Entries: 7 crystals of three elements. Columns: mean nearest-neighbour distance and density, as calculated with PBE in GPAW. Only the mean atomic mass is not computed here. It is derived from the formula.

| crystal | structure | mean atomic mass (u) | mean nearest-neighbour distance (Å) | density (g/cm³) |
|---|---|---|---|---|
| Ta4CN3 | Pm-3m | 97.2 | 2.2168 | 14.82 |
| Sc2GeTe4 | Cccm | 96.1 | 2.9122 | 5.45 |
| TaVSe4 | Cmmm | 91.3 | 2.5156 | 6.63 |
| Cu6AuSn | P4/mmm | 87.1 | 2.6967 | 10.21 |
| KInBr2 | P-3m1 | 78.4 | 3.3515 | 3.45 |
| GaCuSi | P4_2/mmc | 53.8 | 2.5323 | 5.37 |
| CuClF | half-Heusler | 39.3 | 2.4409 | 4.38 |

As a rule, though not without exceptions, a crystal with a higher mean atomic mass also has a higher density. Not every pair follows this. For Sc2GeTe4 the mean atomic mass is 96.1 u, for Cu6AuSn it is 87.1 u, yet the density of Sc2GeTe4, at 5.45 g/cm³, is lower than the 10.21 g/cm³ of Cu6AuSn. The lower density of Sc2GeTe4 comes entirely from the room its atoms take up (29.3 Å³ each, against 14.2 Å³ for Cu6AuSn). Its atoms are heavier, which works the other way but not by enough. Ta4CN3 has the highest density (14.82 g/cm³), KInBr2 the lowest (3.45 g/cm³). Ta4CN3 and Sc2GeTe4 have nearly the same mean atomic mass (97.2 u and 96.1 u), but their density differs clearly: 14.82 g/cm³ against 5.45 g/cm³.